The table lists density of states near the Fermi level and maximum shift of a host atom for 12 hydrogen interstitials, calculated with PBEsol in the unnamed plane-wave code.

```
crystal     crystal structure                                                                     defect  DOS within 0.4 eV of the Fermi level (states/eV per atom)  max. shift of a host atom (Å)
IrMo                     R-3m                                           H interstitial, cell of 33 atoms                                                       0.80                           0.05
Li7Mg                   P-6m2                                           H interstitial, cell of 49 atoms                                                       0.43                           0.13
LuFe2             cubic Laves                                           H interstitial, cell of 25 atoms                                                       0.85                           0.09
Zr2Ti3N5                 R-3m                                           H interstitial, cell of 41 atoms                                                       0.36                           0.11
Ti5Ir6Mo                   Pm                                           H interstitial, cell of 25 atoms                                                       0.70                           0.08
YBi                 rock salt                                           H interstitial, cell of 33 atoms                                                       0.19                           0.27
Hf2Cu                  I4/mmm  H interstitial, −0.8% biaxial strain in the (001) plane, cell of 28 atoms                                                       0.59                           0.13
K2RhF6                  P-3m1                                           H interstitial, cell of 28 atoms                                                       0.56                           0.38
ZrTa2C3                 P-3m1                                           H interstitial, cell of 25 atoms                                                       0.29                           0.07
Cu                        fcc                                           H interstitial, cell of 28 atoms                                                       0.29                           0.04
TiMo8                  I4/mmm                                           H interstitial, cell of 28 atoms                                                       0.57                           0.07
Y8SbAs3Te4               R-3m                                           H interstitial, cell of 33 atoms                                                       0.34                           0.14
```

The maximum shift of a host atom and the density of states near the Fermi level vary largely independently of one another across the table. The 3 crystals that contain molybdenum have a mean density of states near the Fermi level of 0.69 states/eV per atom, compared with 0.43 states/eV per atom for the others.